**Calculated minimum direct gap and effective electron mass for crystals of three elements**

We calculated minimum direct gap and effective electron mass for 15 crystals of three elements with LDA in SIESTA, and the results are collected in the table below. The crystal structures had been relaxed beforehand with r2SCAN+rVV10. The mean atomic mass in the table is not a calculated result. It follows directly from the formula.

<table>
<tr><th>crystal</th><th>structure</th><th>minimum direct gap (eV)</th><th>mean atomic mass (u)</th><th>electron mass (mₑ)</th></tr>
<tr><td>ZrPtS4</td><td>C2/m</td><td>0.7</td><td>69</td><td>0.39</td></tr>
<tr><td>Ga2NCl</td><td>P-6m2</td><td>0.7</td><td>47</td><td>0.69</td></tr>
<tr><td>TiPt2S6</td><td>P-31m</td><td>0.7</td><td>70</td><td>1.36</td></tr>
<tr><td>HfPtS4</td><td>C2/m</td><td>0.7</td><td>84</td><td>0.38</td></tr>
<tr><td>Sn8TeSe7</td><td>Cm</td><td>0.9</td><td>102</td><td>0.21</td></tr>
<tr><td>Y2Ge2Te5</td><td>P-3m1</td><td>1.0</td><td>107</td><td>0.18</td></tr>
<tr><td>PtSnS4</td><td>C2/m</td><td>1.2</td><td>74</td><td>0.42</td></tr>
<tr><td>Si3SnO6</td><td>R3</td><td>1.7</td><td>30</td><td>1.25</td></tr>
<tr><td>MgSnO2</td><td>P4/nmm</td><td>1.7</td><td>44</td><td>0.58</td></tr>
<tr><td>Hg2MoO4</td><td>C2/c</td><td>1.8</td><td>80</td><td>0.60</td></tr>
<tr><td>GaBN2</td><td>Pmma</td><td>2.5</td><td>27</td><td>0.55</td></tr>
<tr><td>AlBN2</td><td>Pmma</td><td>2.8</td><td>16</td><td>0.58</td></tr>
<tr><td>AlBN2</td><td>Aem2</td><td>3.2</td><td>16</td><td>0.53</td></tr>
<tr><td>Al3B4N7</td><td>Cm</td><td>3.3</td><td>16</td><td>0.59</td></tr>
<tr><td>GaBN2</td><td>Aem2</td><td>3.4</td><td>27</td><td>0.67</td></tr>
</table>

Sorting by minimum direct gap mostly sorts by mean atomic mass in reverse: crystals with a larger minimum direct gap generally show a lower mean atomic mass. Compare Hg2MoO4 with Ga2NCl: Hg2MoO4 has the larger minimum direct gap, 1.8 eV against 0.7 eV, and still its mean atomic mass is higher, 80 u against 47 u. Likewise, Y2Ge2Te5 has a larger minimum direct gap than ZrPtS4 (1.0 eV against 0.7 eV), but a mean atomic mass that is higher (107 u against 69 u).